Calculated volume per atom and density for crystals that contain silver

For 18 crystals that contain silver, volume per atom and density were computed with PBEsol, using VASP, and are collected below. The column for mean atomic mass is fixed by each formula and was not calculated.

```
crystal,structure,mean atomic mass (u),volume per atom (Å³),density (g/cm³)
Li2Ta3NbAg2O12,R3,52.87,11.410,7.694
LiAgBi2O6,R3,62.88,12.883,8.105
In2Ni4CuAg,Pm,79.48,13.489,9.784
Al5NiAg2,Pmm2,51.17,15.216,5.584
Ni3Ag3Sn2,P4mm,92.14,15.226,10.049
Ag3SbO3,I-43m,70.48,15.307,7.646
NbAg,P4/nmm,100.39,17.150,9.720
In5Cu6Ag,P3m1,88.60,17.256,8.526
AlCuAg,Pmmm,66.13,17.485,6.281
GaAgSeS,Pm,72.16,18.784,6.379
Ag2S,P4_32_12,82.60,19.145,7.164
InAg,Pm,111.34,19.994,9.248
InAgSe2,P4/nmm,95.16,21.910,7.212
AgAu3Sn4,Pmma,146.70,22.508,10.823
Al2Ag2Se3S,C2,67.33,23.071,4.846
In2AgAuSn6,C2,124.67,24.755,8.363
Li2NbAgS4,P-42m,42.86,26.599,2.676
RbAgCl2,P4/mmm,66.06,27.129,4.043
```

At the top of the range sits AgAu3Sn4, with a density of 10.823 g/cm³. Li2NbAgS4 is at the bottom with 2.676 g/cm³. Set side by side, mean atomic mass and density mostly move in the same direction, a higher mean atomic mass going with a higher density. Not every pair follows the tendency. The mean atomic mass of GaAgSeS is higher than that of LiAgBi2O6 (72.16 u versus 62.88 u), while its density of 6.379 g/cm³ is lower than the 8.105 g/cm³ of LiAgBi2O6. For GaAgSeS the atoms weigh more on average, yet the density is lower than for LiAgBi2O6. They take up more room: 18.784 Å³ per atom against 12.883 Å³. A further pair goes against the trend as well. Compared with In2Ni4CuAg, InAgSe2 has the higher mean atomic mass, 95.16 u against 79.48 u, but its density, at 7.212 g/cm³, is lower than the 9.784 g/cm³ of In2Ni4CuAg. Heavier atoms, lower density: for InAgSe2 this comes from the larger volume per atom, 21.910 Å³ compared with 13.489 Å³ for In2Ni4CuAg. The 4 crystals that contain sulfur have a mean density of 5.266 g/cm³, against 8.077 g/cm³ for the rest.